Calculated band gap and electronic permittivity of crystals of three elements

This table holds calculated band gap and electronic permittivity for 12 crystals of three elements. The method is PW91, and the program is VASP 6.6.1. The geometries come from an earlier relaxation with PBEsol. The column of mean atomic mass follows directly from each formula.

| crystal | structure | band gap (eV) | mean atomic mass (u) | electronic relative permittivity |
|---|---|---|---|---|
| LiHS | Ama2 | 3.388 | 13.3 | 3.19 |
| ScAlO3 | R3c | 4.766 | 24.0 | 4.18 |
| ScAlN2 | R3m | 3.045 | 25.0 | 5.92 |
| ZnHF | half-Heusler | 2.113 | 28.5 | 5.08 |
| SrCaF4 | R-3m | 7.107 | 33.9 | 2.27 |
| SrHF | half-Heusler | 4.599 | 35.9 | 2.76 |
| CdHF | half-Heusler | 2.228 | 44.1 | 4.85 |
| Be4TeSe3 | P-43m | 2.001 | 50.1 | 6.43 |
| BaHF | half-Heusler | 3.812 | 52.4 | 2.89 |
| CaPbF4 | R-3m | 4.606 | 53.9 | 2.82 |
| Be2TeSe | P-4m2 | 1.834 | 56.1 | 6.82 |
| Be4Te3Se | P-43m | 1.934 | 62.2 | 7.15 |

As electronic permittivity rises, band gap mostly falls. Against this tendency, the electronic permittivity of ScAlO3 exceeds that of SrHF (4.18 against 2.76), while its band gap is larger: 4.766 eV against 4.599 eV. The highest electronic permittivity belongs to Be4Te3Se (7.15), the lowest to SrCaF4 (2.27). Averaged over the 3 crystals that contain tellurium, the electronic permittivity is 6.80. Over the remaining crystals it is 3.77.